Computed minimum direct gap, electron affinity and ionisation energy of selected sheets that contain chlorine

For 13 sheets that contain chlorine, the minimum direct gap, electron affinity and ionisation energy given here were calculated with PBE0@PBE, using GPAW. Before these calculations, the structures were relaxed with PBE+D3(BJ).

```
crystal             form  minimum direct gap (eV)  electron affinity (eV)  ionisation energy (eV)
LiBiCl4         2 layers                      4.8                   3.963                     8.5
GaTeCl          3 layers                      3.7                   3.688                     7.3
CdCl2           5 layers                      5.7                   3.681                     9.3
LiBiBr2Cl2      3 layers                      4.5                   3.531                     7.7
CdBiClO2        2 layers                      4.9                   3.501                     8.3
AlGaCl6         2 layers                      6.1                   3.225                     9.3
ZnCdCl4         2 layers                      6.0                   3.181                     9.2
HfNCl       single layer                      4.0                   3.152                     7.2
NbS2Cl2         2 layers                      3.1                   3.142                     6.3
MgCdCl4     single layer                      6.5                   2.836                     9.3
MgZnCl4         2 layers                      6.9                   2.563                     9.4
AlCl3           3 layers                      7.5                   1.702                     9.2
MgCl2           4 layers                      7.8                   1.595                     9.4
```

The 3 crystals that contain magnesium have a mean ionisation energy of 9.4 eV, and the others one of 8.2 eV. In general, the ionisation energy tends to be higher where the minimum direct gap is larger, though not in every case. For AlCl3 (minimum direct gap 7.5 eV, ionisation energy 9.2 eV) and CdCl2 (minimum direct gap 5.7 eV, ionisation energy 9.3 eV), the tendency fails: the larger minimum direct gap belongs to AlCl3, yet its ionisation energy is lower.